The table lists the maximum shift of a host atom and maximum gap near the Fermi level of 13 point defects in crystals that contain oxygen, calculated with PBEsol in VASP 6.6.1.

\begin{tabular}{lrrrr}
\hline
crystal & crystal structure & defect & max. shift of a host atom (Å) & max. gap near the Fermi level (eV) \\
\hline
LiCoPO4 & I-4 & H interstitial, cell of 36 atoms & 0.27 & 0.55 \\
WMoO6 & P2\_1 & O vacancy (site 1 of 12), cell of 31 atoms & 0.45 & 0.76 \\
MgZn3O4 & Amm2 & Zn vacancy (site 2 of 2), cell of 31 atoms & 0.22 & 1.29 \\
BaZr2PbO6 & Amm2 & O vacancy (site 4 of 4), cell of 29 atoms & 0.88 & 1.57 \\
TiGeO4 & I4\_1/a & Ge vacancy, cell of 23 atoms & 0.17 & 1.90 \\
ZnAl4CdO8 & Cm & O vacancy (site 8 of 8), cell of 27 atoms & 0.46 & 2.18 \\
CaSeO4 & P6\_222 & O interstitial, cell of 37 atoms & 1.43 & 2.25 \\
MgGeO3 & C2/m & O vacancy (next to 1 Ge and 2 Mg), cell of 29 atoms & 0.23 & 2.82 \\
Mg2Al3GaO8 & Cm & O vacancy (site 8 of 8), cell of 27 atoms & 0.61 & 3.01 \\
Mg2GeSnO6 & R3 & Sn-on-Ge antisite, cell of 40 atoms & 0.16 & 3.15 \\
MgO & wurtzite & O interstitial, cell of 49 atoms & 0.75 & 3.24 \\
Si3GeO8 & C2/m & Ge-on-Si antisite (site 2 of 2), cell of 36 atoms & 0.08 & 3.78 \\
B2O3 & P3\_121 & F interstitial, cell of 46 atoms & 0.68 & 5.11 \\
\hline
\end{tabular}

The extremes of maximum gap near the Fermi level are 5.11 eV for the F interstitial in B2O3 and 0.55 eV for the H interstitial in LiCoPO4. Sorting by maximum gap near the Fermi level gives no clear ordering of the maximum shift of a host atom.